This table collects the longitudinal speed of sound, Debye temperature and elastic constant C11 of 13 crystals that contain tin. Each value was calculated in SevenNet with SevenNet-l3i5.

```
crystal             longitudinal speed of sound (km/s)  elastic Debye temperature (K)  C11 (GPa)
SnSb2O6 (R3)                                     3.308                            223      64.81
CuAgSn3 (P3m1)                                   2.990                            121      70.90
Sn3Te2S (P-3m1)                                  3.492                            204      71.30
SnPb4Se5 (I4/mmm)                                3.143                            181      73.15
CaZrAu2Sn2 (R3m)                                 3.291                            174     105.36
Ca6GeSnO2 (P4/mmm)                               5.462                            367     106.27
SnSiO4 (F-43m)                                   7.022                            341     112.89
MgNi2Sn (Heusler)                                4.429                            238     123.31
CaSnBi2O6 (R-3)                                  4.224                            318     145.88
InNi3Sn2 (P6/mmm)                                4.339                            264     151.62
FePdSn2 (P6/mmm)                                 4.032                            224     156.36
Ti2SnPbO6 (R-3)                                  4.691                            316     157.72
TiSnC2 (R-3m)                                    7.590                            620     417.79
```

The highest elastic constant C11 in the table belongs to TiSnC2 (417.79 GPa), the lowest to SnSb2O6 (64.81 GPa). For most pairs of crystals, the one with the higher longitudinal speed of sound also has the higher elastic constant C11. The trend does not hold for Ca6GeSnO2 and FePdSn2. Although the longitudinal speed of sound of Ca6GeSnO2 is higher, at 5.462 km/s compared with 4.032 km/s, its elastic constant C11 is lower: 106.27 GPa against 156.36 GPa.